Each row is one of 15 crystals of three elements, with its density and transverse speed of sound as calculated with PBEsol in VASP.

```
crystal      structure  density (g/cm³)  transverse speed of sound (km/s)
RuWO4             Cmmm             8.99                             3.563
NbRuAs    half-Heusler             8.69                             2.868
GeSnO4          I4_1md             6.52                             3.812
Ga3As2N         Cmc2_1             5.72                             3.100
YTiGa           P4/nmm             5.46                             2.597
CaWO4         I4_1/amd             5.32                             2.253
LaVO4         I4_1/amd             4.71                             2.721
Si2Ge3Sn            Cm             4.59                             3.181
Ga2CdS4         spinel             4.53                             2.436
Al4Sb3As            Cm             4.12                             2.732
Ba3CaS4          Pm-3m             4.04                             2.631
B3AsP2          Cmc2_1             3.84                             6.271
Rb2SiF6          Fm-3m             3.51                             1.596
Mg2TeS              Cm             3.16                             2.026
Li2HCl          P4/mmm             1.57                             4.148
```

Nothing in the table has a density above that of RuWO4, 8.99 g/cm³, or below that of Li2HCl, 1.57 g/cm³. As for transverse speed of sound and density, I can't see a clear link between them in these numbers. The 4 crystals that contain oxygen have a mean density of 6.38 g/cm³, and the rest a mean of 4.48 g/cm³.